## Effective electron mass and band gap across a set of crystals that contain selenium

We calculated the effective electron mass and band gap of 10 crystals that contain selenium with LAK, running the calculations in VASP 6.6.1. The table gathers the results. The structures used here were relaxed beforehand with r2SCAN, another method. Unlike the other values, the mean atomic mass is simply worked out from the formula of each crystal.

| crystal | electron mass (mₑ) | band gap (eV) | mean atomic mass (u) |
|---|---|---|---|
| Zn6SeS5 (P3m1) | 0.214 | 2.677 | 52.63 |
| CsLaSe2 (R-3m) | 0.556 | 2.620 | 107.44 |
| Y2Se3 (Immm) | 0.455 | 1.920 | 82.95 |
| CsScSe2 (R-3m) | 0.550 | 1.848 | 83.95 |
| Cd2PbTe2Se (Cm) | 0.429 | 1.577 | 127.70 |
| Cd5SeS4 (R3m) | 0.166 | 1.489 | 76.93 |
| Cd8Te7Se (Pmm2) | 0.104 | 1.216 | 116.97 |
| CdHg3Pb2Te4Se2 (Cm) | 0.251 | 0.916 | 149.74 |
| SnPb2Se2S (I4mm) | 0.235 | 0.437 | 120.52 |
| ZnHgTeSe (P3m1) | 0.042 | 0.317 | 118.14 |

Sort the rows by mean atomic mass and the band gap mostly drops as you go, so a higher mean atomic mass usually means a smaller band gap. The trend breaks for CsLaSe2 and Cd5SeS4: CsLaSe2 has a higher mean atomic mass (107.44 u, against 76.93 u for Cd5SeS4), but the band gap of CsLaSe2 is larger, at 2.620 eV against 1.489 eV. The 4 crystals that contain tellurium have a mean band gap of 1.006 eV. For the others the mean is 1.832 eV.